This table gives the elastic constant C33 and basal-plane product of resistivity and mean free path of 11 crystals of space group P-6m2. All values were calculated with PBEsol using the unnamed code.

\begin{tabular}{lrr}
\hline
crystal & C33 (GPa) & basal-plane product of resistivity and mean free path (×10⁻¹⁶ Ω m²) \\
\hline
TiAgPt2 & 291 & 5.852 \\
CuRh3 & 415 & 5.127 \\
ZrVC2 & 552 & 28.366 \\
Ag2AuPd & 244 & 8.493 \\
AgSn3 & 102 & 8.671 \\
TiGa2Ag & 217 & 12.271 \\
InPd2Sb & 186 & 8.181 \\
NbMo2CN2 & 844 & 13.002 \\
ZrTaCu2 & 233 & 13.291 \\
SrMgSi & 41 & 47.970 \\
In2Ni3Cu & 219 & 16.777 \\
\hline
\end{tabular}

NbMo2CN2 has the highest elastic constant C33 in the table, at 844 GPa, while the lowest elastic constant C33, 41 GPa, belongs to SrMgSi. The basal-plane products of resistivity and mean free path show no clear dependence on the elastic constants C33 in this table.